This table reports the density, mean nearest-neighbour distance and band gap of 15 crystals of space group C2 that contain oxygen, calculated with PBEsol using VASP 6.6.1. The mean atomic mass is not a calculated result but follows directly from the chemical formula.

\begin{tabular}{lrrrr}
\hline
crystal & density (g/cm³) & mean nearest-neighbour distance (Å) & band gap (eV) & mean atomic mass (u) \\
\hline
KCrBi2O7 & 5.348 & 1.99 & 0.00 & 56 \\
V2CuBiO7 & 5.528 & 1.79 & 0.42 & 44 \\
SnCO4 & 4.986 & 1.64 & 1.26 & 32 \\
HfMoO5 & 6.921 & 1.88 & 1.93 & 51 \\
WSnO5 & 7.605 & 1.90 & 2.30 & 55 \\
Lu2NbVO8 & 7.462 & 1.88 & 2.61 & 52 \\
SiGeSn2O8 & 4.091 & 1.74 & 2.63 & 39 \\
Ge3SnO8 & 4.228 & 1.77 & 2.75 & 39 \\
NaLi3V4O12 & 2.808 & 1.76 & 3.03 & 22 \\
LuInSi2O7 & 5.624 & 1.73 & 3.48 & 42 \\
Lu2TaNbO8 & 8.862 & 1.95 & 3.57 & 63 \\
Ti2SiO6 & 2.298 & 1.71 & 3.63 & 24 \\
K4TiCO6 & 2.636 & 1.89 & 3.70 & 26 \\
TiSi2O6 & 2.502 & 1.65 & 4.27 & 22 \\
HfSi4GeO12 & 3.621 & 1.65 & 4.74 & 31 \\
\hline
\end{tabular}

Of all entries, SnCO4 has the smallest mean nearest-neighbour distance at 1.64 Å, whereas KCrBi2O7 reaches 1.99 Å, the largest mean nearest-neighbour distance listed. In most cases, a larger mean nearest-neighbour distance goes together with a higher mean atomic mass. An exception is K4TiCO6: its mean nearest-neighbour distance (1.89 Å) is larger than that of LuInSi2O7 (1.73 Å), yet its mean atomic mass, 26 u, is lower than that of LuInSi2O7 (42 u). Likewise, NaLi3V4O12 shows the larger mean nearest-neighbour distance when compared with SnCO4 (1.76 Å and 1.64 Å, respectively), but its mean atomic mass is lower (22 u against 32 u). Close agreement in mean nearest-neighbour distance between Lu2NbVO8 (1.88 Å) and K4TiCO6 (1.89 Å) is not matched by their mean atomic mass, which is 52 u and 26 u.